**Calculated band gaps, crystals of space group Fm-3m**

Below: band gaps for 10 crystals of space group Fm-3m, as calculated with PBEsol+U in Quantum ESPRESSO. Structures used here came from an earlier relaxation with r2SCAN. Mean atomic masses were taken from the formulas, not from the calculations.

| crystal | band gap (eV) | mean atomic mass (u) |
|---|---|---|
| Rb2SiF6 | 7.3 | 34.78 |
| Rb2SnF6 | 5.6 | 44.85 |
| Ba2TaInO6 | 4.2 | 66.64 |
| Rb2MnF6 | 3.1 | 37.76 |
| Ba2HfTiO6 | 2.6 | 59.70 |
| TiSnPb2O6 | 2.5 | 67.70 |
| TiGe2SnO6 | 1.8 | 40.78 |
| Ba2VInO6 | 1.8 | 53.64 |
| TiVF6 | 1.0 | 26.60 |
| Rb2VF6 | 0.0 | 37.32 |

No clear relation between the band gap and the mean atomic mass was seen in this table.